## Table of birefringence, minimum direct gap, density and static permittivity for crystals of space group R3m

Each row gives birefringence, minimum direct gap, density and static permittivity for one of 19 crystals of space group R3m. The numbers were calculated with PBE, using VASP.

\begin{tabular}{lrrrr}
\hline
crystal & birefringence, extraordinary less ordinary index & minimum direct gap (eV) & density (g/cm³) & static relative permittivity \\
\hline
NaCNO & 0.2580 & 4.6 & 1.82 & 4.6 \\
CsNaICl & 0.0101 & 3.5 & 3.36 & 8.4 \\
MgSe & 0.0100 & 2.5 & 3.19 & 7.3 \\
ZnS & 0.0078 & 2.0 & 4.01 & 9.3 \\
MgAlGaO4 & 0.0053 & 2.8 & 4.13 & 14.1 \\
CsKICl & 0.0000 & 3.8 & 3.08 & 6.3 \\
GaAlN2 & -0.0022 & 2.5 & 4.62 & 9.6 \\
CsRbICl & -0.0025 & 3.8 & 3.28 & 6.2 \\
Mg2SeS & -0.0055 & 2.6 & 2.66 & 7.0 \\
BaCaSO & -0.0092 & 2.6 & 4.09 & 22.4 \\
Al4GaP5 & -0.0136 & 2.1 & 2.65 & 10.9 \\
ZrHfPb2O6 & -0.0537 & 3.1 & 8.73 & 51.3 \\
LiAlO2 & -0.0641 & 5.4 & 3.03 & 10.4 \\
K2TaNbO6 & -0.0706 & 2.3 & 5.62 & 49.1 \\
ScGaN2 & -0.0809 & 2.1 & 4.47 & 12.7 \\
NaNbO3 & -0.1071 & 3.4 & 4.27 & 53.4 \\
ScAlMgO4 & -0.1136 & 4.3 & 3.44 & 13.5 \\
LiNbO3 & -0.1552 & 3.7 & 3.87 & 23.7 \\
NaNO3 & -0.2418 & 2.6 & 2.19 & 7.8 \\
\hline
\end{tabular}

The highest static permittivity in the table belongs to NaNbO3, at 53.4. The lowest belongs to NaCNO, at 4.6. In this table, static permittivity and density tend to rise together. LiNbO3 breaks the pattern when set beside GaAlN2. Its static permittivity is higher (23.7 against 9.6). Its density, however, is lower (3.87 g/cm³ against 4.62 g/cm³). Along CsNaICl 8.4, CsKICl 6.3, CsRbICl 6.2, every step down the group gives a lower value of static permittivity. The 3 crystals that contain niobium have a mean static permittivity of 42.1. The others average 12.6. Calculations like these do not show which crystals can be made. A few of the crystals listed exist only on paper.